The densities of states near the Fermi level shown for the following 8 crystals of space group P-3m1 were obtained by calculation, with PBEsol as the method and SIESTA 5.4.2 as the code. The structures used here come from an earlier relaxation with r2SCAN. The mean atomic mass is not a result of the calculations. It follows directly from the formula.

```
crystal	DOS within 0.2 eV of the Fermi level (states/eV per atom)	mean atomic mass (u)
Co2NiSi6	0.22	38
Ti3AsO2	0.80	42
Al3Ni2	0.26	40
ZrNb2N3	0.42	53
ZrV2N3	0.71	39
AlIn2SbP2	0.37	73
AuRhSn2	0.46	134
ZrTa2N3	0.37	83
```

In this table, the mean atomic mass and the density of states near the Fermi level show no clear relation to each other. Along the group series ZrV2N3 0.71 states/eV per atom, ZrNb2N3 0.42 states/eV per atom, ZrTa2N3 0.37 states/eV per atom, the density of states near the Fermi level decreases without a break. Of all entries, Co2NiSi6 shows the lowest density of states near the Fermi level, 0.22 states/eV per atom, while Ti3AsO2 shows the highest, 0.80 states/eV per atom.